# Band gap and formation energy of crystals of space group Amm2 that contain nitrogen

The table below lists the band gap and formation energy of 10 crystals of space group Amm2 that contain nitrogen, calculated with rev-vdW-DF2 in Quantum ESPRESSO. The mean atomic mass is not a result of the calculations. It follows directly from the chemical formula.

```json
[
  {"crystal": "Ga2BN3", "mean atomic mass (u)": 32, "band gap (eV)": 2.30, "formation energy (eV/atom)": -0.53},
  {"crystal": "AlB2N3", "mean atomic mass (u)": 15, "band gap (eV)": 3.01, "formation energy (eV/atom)": -1.02},
  {"crystal": "GaB2N3", "mean atomic mass (u)": 22, "band gap (eV)": 3.23, "formation energy (eV/atom)": -0.89},
  {"crystal": "AlBAsN", "mean atomic mass (u)": 32, "band gap (eV)": 1.43, "formation energy (eV/atom)": -0.54},
  {"crystal": "Al3B3SbN5", "mean atomic mass (u)": 25, "band gap (eV)": 0.00, "formation energy (eV/atom)": -0.40},
  {"crystal": "InB2N3", "mean atomic mass (u)": 30, "band gap (eV)": 0.25, "formation energy (eV/atom)": -0.40},
  {"crystal": "Ga2PN", "mean atomic mass (u)": 46, "band gap (eV)": 0.00, "formation energy (eV/atom)": 0.05},
  {"crystal": "Al3B5N8", "mean atomic mass (u)": 15, "band gap (eV)": 2.52, "formation energy (eV/atom)": -0.97},
  {"crystal": "BSbN2", "mean atomic mass (u)": 40, "band gap (eV)": 1.00, "formation energy (eV/atom)": -0.27},
  {"crystal": "Sc3AlB2N6", "mean atomic mass (u)": 22, "band gap (eV)": 0.44, "formation energy (eV/atom)": -0.82}
]
```

The band gap and the formation energy tend to run in opposite directions: where the band gap is larger, the formation energy is usually lower. The trend does not hold for every pair. Ga2BN3 has the larger band gap (2.30 eV against 0.44 eV), yet its formation energy is higher than that of Sc3AlB2N6 (-0.53 eV/atom against -0.82 eV/atom). In the series AlB2N3 3.01 eV, GaB2N3 3.23 eV, InB2N3 0.25 eV, one element moves down a group of the periodic table, but the band gap does not change in one direction throughout.